### Computed elastic constant C13, elastic constant C44, band gap and elastic constant C33 across crystals of space group R-3m that contain sulfur

For this exercise we computed the elastic constant C13, elastic constant C44, band gap and elastic constant C33 of 10 crystals of space group R-3m that contain sulfur with r2SCAN, using the unnamed code, and collected the results in the following table.

| crystal | C13 (GPa) | C44 (GPa) | band gap (eV) | C33 (GPa) |
|---|---|---|---|---|
| BaHgS2 | 24.6 | 0.16 | 2.674 | 70.3 |
| Mg3Sn2S2 | 28.3 | 3.43 | 0.000 | 85.5 |
| ZrSn3S8 | 19.3 | 23.49 | 0.985 | 86.8 |
| Sn2SeS3 | 20.5 | 26.27 | 1.077 | 94.7 |
| KCrS2 | 33.0 | 37.44 | 1.849 | 107.7 |
| CsCrS2 | 29.2 | 32.86 | 1.732 | 116.4 |
| Ge2SeS3 | 26.3 | 30.37 | 0.220 | 128.0 |
| Ir3Sn2S2 | 75.0 | 62.46 | 0.000 | 225.3 |
| Ti2Ni3S2 | 103.4 | 73.48 | 0.000 | 275.2 |
| Hf2Ni3S2 | 116.0 | 68.74 | 0.000 | 291.6 |

As for the elastic constant C44, the two ends of the range are marked by Ti2Ni3S2 with 73.48 GPa and by BaHgS2 with 0.16 GPa. As a rule, though not without exceptions, the crystals whose elastic constant C33 is higher are also those whose elastic constant C44 is higher. Contrary to this tendency, Ge2SeS3 has a higher elastic constant C33 than KCrS2 (128.0 GPa against 107.7 GPa), while its elastic constant C44 is lower (30.37 GPa against 37.44 GPa).